Crystals of the NiAs type and their calculated lattice parameter c and maximum zone-centre phonon frequency without LO shift

For 10 crystals of the NiAs type, the lattice parameter c and maximum zone-centre phonon frequency without LO shift listed here were obtained from calculations with PBEsol, carried out in VASP.

```
crystal   c (Å)  max. phonon at Γ, no LO shift (cm⁻¹)
MnBi     5.6270                                 215.8
NiBi     5.1690                                 218.9
CoAg     8.9181                                 232.7
CoRu     8.1701                                 258.0
NiSb     5.0770                                 264.1
LaP      7.3335                                 274.5
NiAs     4.9521                                 295.4
CoS      5.0353                                 319.5
FeS      5.0225                                 358.2
FeP      4.9795                                 371.2
```

- Taken as a whole, the table shows a smaller lattice parameter c for crystals whose maximum zone-centre phonon frequency without LO shift is higher.
- Compare CoAg and MnBi: the maximum zone-centre phonon frequency without LO shift is higher for CoAg (232.7 cm⁻¹ against 215.8 cm⁻¹), whereas the lattice parameter c of CoAg is larger (8.9181 Å against 5.6270 Å). This does not follow the tendency.
- The same irregularity appears in the comparison of CoRu with NiBi. Here the maximum zone-centre phonon frequency without LO shift of CoRu (258.0 cm⁻¹) is higher than that of NiBi (218.9 cm⁻¹), and yet the lattice parameter c of CoRu is larger, 8.1701 Å against 5.1690 Å.
- The maximum zone-centre phonon frequency without LO shift decreases at every step of the series NiAs 295.4 cm⁻¹, NiSb 264.1 cm⁻¹, NiBi 218.9 cm⁻¹, in which a single element is replaced by the next one down its group.
- The maximum zone-centre phonon frequency without LO shift ranges from 215.8 cm⁻¹ for MnBi to 371.2 cm⁻¹ for FeP.